The table below lists surface energy, mean nearest-neighbour distance, work function and density of states near the Fermi level for 8 films with (100) faces that contain tin, all calculated at the PBEsol level with GPAW.

| crystal | crystal structure | film | surface energy (J/m²) | mean nearest-neighbour distance (Å) | work function (eV) | DOS within 0.2 eV of the Fermi level (states/eV per atom) |
|---|---|---|---|---|---|---|
| SrSnP(100) | P4/nmm | 6.5 Å | 0.73 | 2.6208 | 3.345 | 0.249 |
| Cu2AuSn(100) | Ama2 | 8.7 Å | 0.98 | 2.6230 | 4.593 | 0.260 |
| Li2Sn5(100) | P4/mbm | 15.3 Å | 0.57 | 2.9743 | 3.789 | 0.419 |
| SnP(100) | I4mm | 7.6 Å | 0.74 | 2.5841 | 4.651 | 0.443 |
| Mg2Cu2SnSb(100) | Pmn2_1 | 6.5 Å | 1.00 | 2.6078 | 4.179 | 0.529 |
| Tl2SnPbTe4(100) | C2/m | 22.2 Å | 0.31 | 3.0798 | 4.229 | 0.603 |
| Mn2CuSn(100) | Ama2 | 6.4 Å | 1.46 | 2.5904 | 4.469 | 0.829 |
| TiMn2Sn(100) | Ama2 | 6.6 Å | 1.59 | 2.4866 | 4.296 | 1.085 |

- Looking across the table, mean nearest-neighbour distance tends to fall as surface energy rises, although the trend is not strict.
- The trend does not hold for Mg2Cu2SnSb(100) and SnP(100). Although Mg2Cu2SnSb(100) has the higher surface energy (1.00 J/m² against 0.74 J/m²), its mean nearest-neighbour distance is larger: 2.6078 Å against 2.5841 Å.
- Ranked by surface energy, TiMn2Sn(100) stands at the top with 1.59 J/m² and Tl2SnPbTe4(100) at the bottom with 0.31 J/m².